The table below lists the change in volume per atom and distance to the site's neighbours of 16 point defects in crystals that contain niobium, all calculated with MACE-MPA-0 in MACE.

```
crystal,crystal structure,defect,change in volume (%),mean distance to neighbours (Å)
NbPO5,P4/nmm,"V-doped, cell of 28 atoms",2.9,1.7224
ScNbSi2O8,I-4m2,"Ge-doped, cell of 36 atoms",1.4,1.7498
TiNbO4,Imm2,12.5% N,-0.7,1.9779
Nb2C,CdI2 type,"N-doped, cell of 27 atoms",-0.2,2.1882
Nb5C2N3,P-6m2,20% Ti,-1.9,2.2073
Ta3Nb2C5,R-3m,"Ti-doped, cell of 40 atoms",-0.6,2.2209
Nb4AlRuC2,P-3m1,8.33% B,0.3,2.2331
NbAsP,C2/m,"Se-doped, cell of 36 atoms",0.8,2.3222
NbN,WC type,5.56% Bi,2.0,2.3746
Ta2NbN3,P-6,"S-doped, cell of 36 atoms",2.8,2.4034
ZrNbCN,R3m,14.3% S,3.2,2.4781
NbFeSb,half-Heusler,"Zr-doped, cell of 24 atoms",1.2,2.6120
ZrTi2NbSi8,Cm,"Sb-doped, cell of 48 atoms",1.7,2.6662
Nb2W3Mo2,Fmm2,25% Ta,0.9,2.7840
NbGe2,P6_222,11.1% Ta,-0.1,2.7983
Nb3Ge,Pm-3n,"Mo-doped, cell of 32 atoms",-0.4,2.9791
```

No clear tendency links the changes in volume per atom to the distances to the site's neighbours of these crystals. Of all the crystals listed, ZrNbCN with 14.3% S has the largest change in volume per atom (3.2 %) and Nb5C2N3 with 20% Ti the smallest (−1.9 %).